In the following table I have gathered the density and volume per atom of 14 crystals of space group Pm-3m, which were obtained from PBE calculations carried out in VASP. The column for mean atomic mass follows from the formula alone and is therefore not a calculated result.

| crystal | density (g/cm³) | volume per atom (Å³) | mean atomic mass (u) |
|---|---|---|---|
| Hg2Ge3 | 7.06 | 29.11 | 124 |
| Zn3C4 | 5.72 | 10.12 | 35 |
| Sc3PdRu | 4.80 | 23.69 | 68 |
| Ba2W3 | 9.51 | 28.85 | 165 |
| Be3Te2 | 4.27 | 21.96 | 56 |
| LuAuC6 | 8.72 | 10.57 | 56 |
| Be3PbO | 7.14 | 11.63 | 50 |
| CuMoH6 | 4.02 | 8.55 | 21 |
| SrRh6 | 5.93 | 28.20 | 101 |
| CsCu4 | 3.97 | 32.40 | 77 |
| HfTi3N4 | 7.67 | 10.23 | 47 |
| CaSn4 | 4.52 | 37.85 | 103 |
| CaB3Sb3 | 5.33 | 19.48 | 63 |
| Nb3RuC | 6.14 | 21.18 | 78 |

The density ranges from 3.97 g/cm³ for CsCu4, which has the lowest density, up to 9.51 g/cm³ for Ba2W3, which has the highest density. Comparing the density with the mean atomic mass, no clear relation between the two can be seen for these crystals. The crystals Hg2Ge3 and Be3PbO show that a similar density does not mean a similar mean atomic mass, since their density values are 7.06 g/cm³ and 7.14 g/cm³ but their mean atomic mass values are 124 u and 50 u.